In this example we look at 6 crystals of three elements. For each of them the table gives the minimum optical phonon frequency, maximum zone-centre phonon frequency without LO shift, formation energy and bulk modulus, all calculated with r2SCAN using the unnamed plane-wave code.

| crystal | structure | min. optical phonon at Γ (cm⁻¹) | max. phonon at Γ, no LO shift (cm⁻¹) | formation energy (eV/atom) | bulk modulus (GPa) |
|---|---|---|---|---|---|
| In4SbP3 | R3m | 31.6 | 322.82 | -0.295 | 59 |
| GaInSe2 | P4/mmm | 53.5 | 154.71 | -0.456 | 61 |
| InCuAg | half-Heusler | 113.0 | 178.37 | 0.094 | 81 |
| AlCuAg | P3m1 | 79.2 | 291.95 | -0.003 | 116 |
| Mg3ZnO4 | Pm-3m | 190.5 | 532.19 | -2.615 | 173 |
| TiAlNi2 | Heusler | 114.7 | 331.14 | -0.641 | 181 |

Reading down the column, we find that the formation energy is highest for InCuAg, at 0.094 eV/atom, and lowest for Mg3ZnO4, at -2.615 eV/atom. As a rule of thumb for this table, a higher formation energy mostly comes with a lower maximum zone-centre phonon frequency without LO shift, even if not every pair of crystals follows it. Not every pair follows the trend, however. AlCuAg has a higher formation energy than GaInSe2, with -0.003 eV/atom compared with -0.456 eV/atom, but its maximum zone-centre phonon frequency without LO shift of 291.95 cm⁻¹ is higher than the 154.71 cm⁻¹ of GaInSe2. It can also help to split the table into groups. The 3 crystals that contain indium have a mean formation energy of -0.219 eV/atom, while the rest have a mean of -1.086 eV/atom.